# Table of mean nearest-neighbour distance and density for crystals of space group P4/mmm

Listed here are mean nearest-neighbour distance and density for 17 crystals of space group P4/mmm. They were obtained from calculations with the chgnet package at the CHGNet 0.3.0 level. The column of mean atomic mass is included for reference and is determined by composition alone.

\begin{tabular}{lrrr}
\hline
crystal & mean nearest-neighbour distance (Å) & mean atomic mass (u) & density (g/cm³) \\
\hline
La2AlNiO6 & 2.0589 & 46 & 6.7 \\
Mn2FeSnC & 2.1073 & 59 & 8.3 \\
Ca2TiSnO6 & 2.1147 & 34 & 4.5 \\
La2TiRuO6 & 2.1224 & 52 & 6.9 \\
BaTi2PbO6 & 2.1571 & 54 & 6.9 \\
HfNbPb2O6 & 2.2201 & 78 & 9.2 \\
BaCaNb2O6 & 2.2202 & 46 & 5.5 \\
Sr3HfSn2O9 & 2.2267 & 55 & 6.5 \\
ZnCdO2 & 2.2917 & 52 & 7.2 \\
MnFe & 2.4587 & 55 & 8.7 \\
Al4Ni15Ge & 2.5128 & 53 & 7.8 \\
TiMo5 & 2.7381 & 88 & 9.2 \\
FePt3 & 2.7525 & 160 & 18.0 \\
LiBiS2 & 2.7556 & 70 & 5.2 \\
ScTaPd6 & 2.7883 & 108 & 11.3 \\
Pb2TeS & 3.0914 & 144 & 7.5 \\
SnPbTe2 & 3.2434 & 145 & 7.1 \\
\hline
\end{tabular}

The highest density in the table belongs to FePt3 (18.0 g/cm³), the lowest to Ca2TiSnO6 (4.5 g/cm³). Crystals with a higher density tend to have a higher mean atomic mass as well, though not in every case. A counterexample is ZnCdO2 against LiBiS2: its density is higher (7.2 g/cm³ against 5.2 g/cm³), but its mean atomic mass of 52 u is lower than the 70 u of LiBiS2. LiBiS2 has heavier atoms than ZnCdO2 and is still less dense. The larger volume per atom explains this: 22.15 Å³ against 12.06 Å³, with density equal to mean atomic mass divided by volume per atom. Splitting the table by whether the crystals contain iron gives mean densities of 11.7 g/cm³ for those 3 crystals and 7.2 g/cm³ for the others.